### Crystals of four elements, calculated mean nearest-neighbour distance and formation energy

VASP 6.6.1 calculations with PBE+D3(BJ) give the mean nearest-neighbour distance and formation energy listed here for 10 crystals of four elements. Unlike the other columns, mean atomic mass needs no calculation beyond the formula.

```
crystal       structure  mean nearest-neighbour distance (Å)  mean atomic mass (u)  formation energy (eV/atom)
VSn3Se4S4         P-3m1                               2.5899                 70.93                       -0.48
Zr2Hf3Te4Se6       P3m1                               2.7408                113.48                       -1.14
ZrPtAs2Cl2         P2/m                               2.4966                 84.51                       -0.47
ZnHgSbI            P3m1                               2.7206                128.66                       -0.17
LiGaSb2Se5         P3m1                               2.6935                 79.45                       -0.48
HfPt2TeSe5           Cm                               2.5575                121.23                       -0.59
Ti2AlPd3Cl2       I-4m2                               2.4771                 64.11                       -0.69
Lu2Bi2AsCl         P3m1                               2.9498                146.38                       -0.65
Ga2Sb2Te5Se          Pm                               2.8354                109.99                       -0.17
AlIn2B3N6           P-6                               1.5991                 31.09                       -0.43
```

The mean nearest-neighbour distance and the mean atomic mass tend to rise together: a larger mean nearest-neighbour distance mostly comes with a higher mean atomic mass. The trend fails for VSn3Se4S4 against ZrPtAs2Cl2. Mean nearest-neighbour distance: 2.5899 Å and 2.4966 Å. Mean atomic mass: 70.93 u and 84.51 u. So VSn3Se4S4 has the larger mean nearest-neighbour distance, yet its mean atomic mass is lower. The tendency also fails for LiGaSb2Se5 and HfPt2TeSe5. With 2.6935 Å against 2.5575 Å, LiGaSb2Se5 has the larger mean nearest-neighbour distance, while its mean atomic mass is lower: 79.45 u against 121.23 u. The largest mean nearest-neighbour distance belongs to Lu2Bi2AsCl (2.9498 Å), the smallest to AlIn2B3N6 (1.5991 Å).